Using VASP 6.6.1 with PBEsol, we computed the density, formation energy and volume per atom of 9 crystals that contain zirconium. The table summarizes the results.

```
crystal    structure  density (g/cm³)  formation energy (eV/atom)  volume per atom (Å³)
ZrHfO2          P321            10.13                     -2.7968                  12.4
ZrHfC2          Imma             9.77                     -0.9803                  12.5
Zr2AuBiO6     P4/mmm             8.37                     -2.1228                  13.6
Zr3Cu4Ge2      P-62m             8.01                     -0.5381                  15.5
ZrHfTi2O8        P-1             5.98                     -3.3347                  11.4
Zr3NiSi4          Pm             5.68                     -0.7106                  16.2
ZrAl2       P6_3/mmc             4.63                     -0.5507                  17.3
CaZr4O8         R-3m             4.50                     -3.1453                  15.1
MgZrO3          P4mm             3.91                     -2.8737                  13.9
```

In this set, the formation energy is highest for Zr3Cu4Ge2 (-0.5381 eV/atom) and lowest for ZrHfTi2O8 (-3.3347 eV/atom). Crystals with a larger volume per atom tend to have a higher formation energy as well. Despite a volume per atom of 15.1 Å³, larger than the 12.5 Å³ of ZrHfC2, CaZr4O8 has a formation energy of -3.1453 eV/atom, which is lower than the -0.9803 eV/atom of ZrHfC2. Mean formation energy: -2.8547 eV/atom for the 5 crystals that contain oxygen, -0.6949 eV/atom for the others.